This table collects calculated volume per atom and formation energy for 9 crystals of four elements. The method throughout is PBE, and the program is VASP.

```
crystal	structure	volume per atom (Å³)	formation energy (eV/atom)
AuPd3SnBi	P3m1	19.0	-0.270
Y2InPdSn4	P4/mmm	24.1	-0.531
TaV4FeO12	Cmmm	10.4	-2.286
AlGaWO6	P-42_1m	10.4	-2.261
Ti2Nb3C2N3	Amm2	10.8	-0.812
Al3Sb2As3P2	R3m	26.7	-0.114
Sr3FeWO7	I4mm	13.9	-2.387
LiAlPb2O6	P4/mmm	14.6	-0.659
Ca2Ir2S5O	Amm2	18.0	-1.017
```

The 5 crystals that contain oxygen have a mean volume per atom of 13.5 Å³. For the others the mean is 20.1 Å³. Broadly, the formation energy follows the volume per atom: a larger volume per atom mostly goes with a higher formation energy. Sr3FeWO7 and AlGaWO6 show an exception. The volume per atom is larger for Sr3FeWO7 (13.9 Å³, against 10.4 Å³ for AlGaWO6), yet the formation energy of Sr3FeWO7 is lower: −2.387 eV/atom against −2.261 eV/atom.